## Values of volume per atom, band gap, density and effective electron mass in crystals that contain arsenic

What follows is a table of volume per atom, band gap, density and effective electron mass for 7 crystals that contain arsenic, computed with r2SCAN+D4 in the unnamed code.

| crystal | volume per atom (Å³) | band gap (eV) | density (g/cm³) | electron mass (mₑ) |
|---|---|---|---|---|
| AsH4F (P6_3mc) | 26.499 | 5.649 | 1.0 | 0.603 |
| CaMg2As2 (P-3m1) | 23.058 | 1.658 | 3.4 | 0.388 |
| Al3In2As3P2 (R3m) | 23.772 | 1.247 | 4.2 | 0.356 |
| In3AsP2 (I-4m2) | 26.377 | 0.739 | 5.1 | 0.053 |
| AlGa3As2P2 (P-1) | 21.604 | 0.700 | 4.3 | 0.238 |
| Ga2AsP (P2_1/m) | 21.418 | 0.687 | 4.8 | 0.217 |
| Al2GaSbAs2 (P3m1) | 24.707 | 0.437 | 4.4 | 0.083 |

The band gap is largest for AsH4F (5.649 eV) and smallest for Al2GaSbAs2 (0.437 eV). The effective electron mass and the band gap mostly move together in this table, with a larger effective electron mass usually meaning a larger band gap. The tendency does not hold for Ga2AsP and In3AsP2. Although Ga2AsP has a larger effective electron mass (0.217 mₑ against 0.053 mₑ), its band gap (0.687 eV) is smaller than that of In3AsP2 (0.739 eV). Averaged over the 4 crystals that contain phosphorus, the band gap is 0.843 eV. For the remaining crystals the mean is 2.581 eV.